### Calculated mean nearest-neighbour distance and density for crystals that contain vanadium

For 6 crystals that contain vanadium, mean nearest-neighbour distance and density were calculated with SevenNet-l3i5 in SevenNet. The table sums up what came out. Unlike the other columns, mean atomic mass follows from the chemical formula alone.

| crystal | mean nearest-neighbour distance (Å) | mean atomic mass (u) | density (g/cm³) |
|---|---|---|---|
| Ti3VO8 (Immm) | 1.951 | 26.9 | 4.2 |
| TiV3O8 (C2/m) | 1.933 | 27.4 | 4.4 |
| VGaO4 (Cmmm) | 1.904 | 30.8 | 5.0 |
| Y2V2AlSb (Amm2) | 2.770 | 71.4 | 5.4 |
| VGe3 (Pm-3n) | 2.621 | 67.2 | 6.8 |
| Nb3VCN3 (P3m1) | 2.191 | 48.0 | 7.5 |

Sorting by mean nearest-neighbour distance mostly sorts by mean atomic mass as well: crystals with a larger mean nearest-neighbour distance generally show a higher mean atomic mass. The trend breaks for Ti3VO8 and VGaO4. With 1.951 Å against 1.904 Å, the mean nearest-neighbour distance of Ti3VO8 is larger, while its mean atomic mass of 26.9 u is lower than the 30.8 u of VGaO4. Y2V2AlSb comes out on top for mean nearest-neighbour distance with 2.770 Å, while VGaO4 sits at the bottom with 1.904 Å.